What this table holds is the formation energy and net spin moment per atom of 8 crystals of four elements. None of it is measured: every value comes from PBEsol calculations run in Quantum ESPRESSO 7.5.

```
crystal              formation energy (eV/atom)  net moment per atom (μB)
CrInAsO6 (P312)                          −1.367                      0.22
Sr3Fe2CoO6 (P4/mmm)                      −1.980                      0.66
LaSc2FeO6 (I-42m)                        −2.751                      0.50
MnCoNi5Pt (Pmmm)                         −0.040                      1.02
MnCoAg2O4 (P-3m1)                        −0.998                      0.28
MnFe2Ni7Pd2 (P4mm)                       −0.082                      1.19
MnFe2Ni5Pt2 (P4mm)                       −0.025                      1.23
Mn6ZnAgC2 (P4/mmm)                        0.029                      1.48
```

If you run down the column, Mn6ZnAgC2 has the highest formation energy at 0.029 eV/atom, and LaSc2FeO6 has the lowest at −2.751 eV/atom. Looking across the table, a higher formation energy tends to come with a larger net spin moment per atom. Compare CrInAsO6 with LaSc2FeO6. The formation energy is higher for CrInAsO6 (−1.367 eV/atom against −2.751 eV/atom), but the net spin moment per atom of CrInAsO6 is smaller (0.22 μB against 0.50 μB). Another exception shows up when you put MnCoAg2O4 next to Sr3Fe2CoO6. The formation energy of MnCoAg2O4 is higher, −0.998 eV/atom to −1.980 eV/atom, while its net spin moment per atom is smaller, 0.28 μB to 0.66 μB. Averaged over the 5 crystals that contain manganese, the formation energy is −0.223 eV/atom. For the remaining ones it is −2.033 eV/atom.